Point defects in crystals that contain oxygen: maximum atomic spin moment and change in volume per atom

This table contains calculated maximum atomic spin moment and change in volume per atom for 10 point defects in crystals that contain oxygen. Method: r2SCAN. Program: unnamed code.

```
crystal	crystal structure	defect	max. spin moment of an atom (μB)	change in volume (%)
CaMoO4	I4_1/a	Na-doped, cell of 48 atoms	0.06	0.155
TiO2	I4_1/amd	As-doped, cell of 30 atoms	0.40	6.047
Fe2O3	R-3c	Ti-doped, cell of 40 atoms	3.96	12.598
Bi2SeO2	I4/mmm	10% Ru	0.98	0.712
Cu2GeO4	I4_1/amd	Ag-doped, cell of 28 atoms	0.69	2.982
BiFeO3	R3c	Pd-doped, cell of 30 atoms	3.89	0.945
VO2	Pnma	Bi-doped, cell of 24 atoms	1.02	11.709
LiNbO3	R3c	La-doped, cell of 40 atoms	0.57	4.303
SiO2	P3_221	Na-doped, cell of 27 atoms	0.40	7.534
Nb2O5	C2/c	Cu-doped, cell of 42 atoms	1.08	-0.424
```

The data give no consistent trend of change in volume per atom with maximum atomic spin moment. Although Ti-doped Fe2O3 and Pd-doped BiFeO3 are close in maximum atomic spin moment, at 3.96 μB and 3.89 μB, they differ clearly in change in volume per atom, at 12.598 % and 0.945 %.